Elastic constant C13 and bulk modulus for a set of crystals of two elements

The elastic constant C13 and bulk modulus of 7 crystals of two elements were computed with MACE, using MACE-MPA-0, and are shown in the following table. The mean atomic mass in the table is not a result of the calculations. It follows directly from the formula.

```
crystal	structure	C13 (GPa)	bulk modulus (GPa)	mean atomic mass (u)
MoO2	P4_2/mnm	183.3	219.61	42.65
WO3	P6/mmm	26.6	163.15	57.96
Nb5P6	P6_3/mcm	84.6	119.36	59.12
Si3C	R-3m	34.1	88.58	24.07
Ga3Ag2	P-3m1	51.2	58.06	84.98
Li9Si4	P6_3/mmc	4.6	39.83	13.45
SiSe2	P3_221	9.3	24.29	62.01
```

The highest bulk modulus in the table belongs to MoO2, at 219.61 GPa. The lowest belongs to SiSe2, at 24.29 GPa. Crystals with a higher bulk modulus mostly have a higher elastic constant C13 as well.

One exception is WO3. Its bulk modulus is higher than that of Ga3Ag2 (163.15 GPa against 58.06 GPa), and still its elastic constant C13, at 26.6 GPa, is lower than that of Ga3Ag2, at 51.2 GPa. Averaged over the 3 crystals that contain silicon, the bulk modulus is 50.90 GPa. The remaining crystals give a mean of 140.05 GPa.